# Calculated mean nearest-neighbour distance and surface energy of films with (110) faces

In this exercise we examine 11 films with (110) faces. The table reports their mean nearest-neighbour distance and surface energy, each calculated with PET-OMat-S as implemented in UPET.

| crystal | crystal structure | film | mean nearest-neighbour distance (Å) | surface energy (J/m²) |
|---|---|---|---|---|
| LuPO4(110) | I4_1/amd | 4.8 Å | 1.6656 | 0.87 |
| AgAu(110) | P4/mmm | 6.2 Å | 2.8934 | 0.86 |
| ZnTe(110) | zinc blende | 8.6 Å | 2.6274 | 0.23 |
| TaW(110) | CsCl type | 6.9 Å | 2.7521 | 2.82 |
| CdAuSb(110) | half-Heusler | 4.7 Å | 2.7736 | 0.33 |
| Cs2KScCl6(110) | Fm-3m | 15.7 Å | 2.7836 | 0.16 |
| InAs(110) | zinc blende | 4.4 Å | 2.6242 | 0.37 |
| MnGa(110) | P4/mmm | 13.4 Å | 2.6254 | 1.30 |
| AlCuTe2(110) | I-42d | 6.5 Å | 2.5771 | 0.28 |
| BeSe(110) | zinc blende | 3.7 Å | 2.1424 | 0.36 |
| NiCuSe2S2(110) | P2/m | 5.8 Å | 2.2791 | 0.15 |

Of the crystals in the table, AgAu(110) has the largest mean nearest-neighbour distance, at 2.8934 Å, and LuPO4(110) the smallest, at 1.6656 Å. No consistent connection between the surface energy and the mean nearest-neighbour distance can be discerned in these data. Although the surface energy of LuPO4(110), 0.87 J/m², is close to that of AgAu(110), 0.86 J/m², their mean nearest-neighbour distances differ clearly: 1.6656 Å against 2.8934 Å.